The following table holds calculated values. It gives the defect formation energy and outward shift of the neighbours for 16 oxygen vacancies. The calculations used SevenNet-0 in SevenNet.

| crystal | crystal structure | defect | defect formation energy (eV) | mean outward shift of neighbours (Å) |
|---|---|---|---|---|
| MgZnO2 | P3m1 | O vacancy (site 6 of 6), cell of 35 atoms | 4.87 | -0.118 |
| Ti2AlCuO6 | R3 | O vacancy (site 1 of 2), cell of 39 atoms | 4.89 | -0.093 |
| ZrHf3O8 | I-42m | O vacancy (10-fold site), cell of 23 atoms | 6.51 | -0.054 |
| HfO2 | P4_2/nmc | O vacancy, +2.25% biaxial strain in the (001) plane, cell of 23 atoms | 1.67 | -0.039 |
| CaCuO2 | P4/mmm | O vacancy, cell of 31 atoms | 2.04 | -0.035 |
| SiGe3O8 | Immm | O vacancy (site 1 of 3), cell of 35 atoms | 4.70 | -0.026 |
| MgAlInO4 | R3m | O vacancy (next to 3 In and 1 Mg), cell of 27 atoms | 5.13 | -0.012 |
| Ba2Hf7O16 | R-3 | O vacancy (site 3 of 4), cell of 24 atoms | 6.95 | 0.002 |
| NaCuO2 | Cmcm | O vacancy, cell of 31 atoms | 1.93 | 0.002 |
| ZrHfO4 | Pc | O vacancy (site 4 of 4), cell of 23 atoms | 6.59 | 0.027 |
| YNbO4 | P2/c | O vacancy (3-fold site), cell of 23 atoms | 5.96 | 0.090 |
| IrBiO4 | C2/c | O vacancy (2-fold site), cell of 35 atoms | 1.78 | 0.151 |
| ZnCdO2 | P3m1 | O vacancy (next to 1 Cd and 3 Zn), cell of 35 atoms | 3.29 | 0.189 |
| Al3InO6 | R3 | O vacancy (3-fold site), cell of 39 atoms | 6.43 | 0.194 |
| Y2BiO2 | I4/mmm | O vacancy, cell of 24 atoms | 5.62 | 0.210 |
| MgTa2O6 | P4_2/mnm | O vacancy (site 2 of 2), cell of 35 atoms | 5.80 | 0.213 |

Among these crystals, the defect formation energy is highest for the O vacancy in Ba2Hf7O16 (6.95 eV). It is lowest for the O vacancy in HfO2 (1.67 eV). Knowing the outward shift of the neighbours of a crystal here says little about its defect formation energy. The 3 crystals that contain copper have a mean defect formation energy of 2.95 eV. The remaining crystals have a mean of 5.02 eV.